Below are the density, shear modulus and bulk modulus for 19 crystals that contain selenium. All values come from Stillinger-Weber calculations that I ran in LAMMPS 22 Jul 2025. Some of these crystals exist only on paper, and calculations like these do not show which of them can be made.

| crystal | density (g/cm³) | shear modulus (GPa) | bulk modulus (GPa) |
|---|---|---|---|
| Cd2Hg6Te6SeS (Pm) | 7.53 | 16.5 | 45 |
| Cd3Hg3Te4Se2 (P3m1) | 7.02 | 19.2 | 46 |
| ZnCd3HgTe4Se (C222) | 6.30 | 20.5 | 47 |
| ZnCd3Te3Se (Amm2) | 5.81 | 22.2 | 47 |
| Hg4Te2SeS (P1) | 8.11 | 16.5 | 49 |
| Cd4TeSe3 (P3m1) | 5.79 | 26.9 | 50 |
| Zn2Hg2Te3Se (Pm) | 6.98 | 19.3 | 52 |
| Hg4TeSe2S (Pm) | 8.13 | 18.1 | 52 |
| Zn3HgTe3Se (R3m) | 6.35 | 19.5 | 53 |
| Zn2Cd2Te3Se (Fmm2) | 5.76 | 23.4 | 53 |
| Hg5TeSeS3 (Imm2) | 7.96 | 19.1 | 57 |
| ZnCdSe2 (R3m) | 5.56 | 30.0 | 60 |
| Zn5CdSe6 (P3m1) | 5.37 | 28.7 | 63 |
| ZnCd3SeS3 (Pm) | 4.94 | 39.0 | 65 |
| Zn2CdHgSe3S (Pm) | 6.06 | 28.2 | 66 |
| Zn4HgTe2Se3 (R3m) | 6.15 | 25.4 | 68 |
| Zn2Cd2SeS3 (Fmm2) | 4.79 | 35.2 | 69 |
| Zn5SeS4 (R3m) | 4.34 | 27.1 | 83 |
| Zn8Te4SeS3 (I-4m2) | 5.11 | 33.4 | 86 |

Crystals with a higher shear modulus tend to have a lower density, though not in every case. One exception is ZnCdSe2: its shear modulus is higher than that of Zn5SeS4 (30.0 GPa against 27.1 GPa), yet its density is higher (5.56 g/cm³ against 4.34 g/cm³).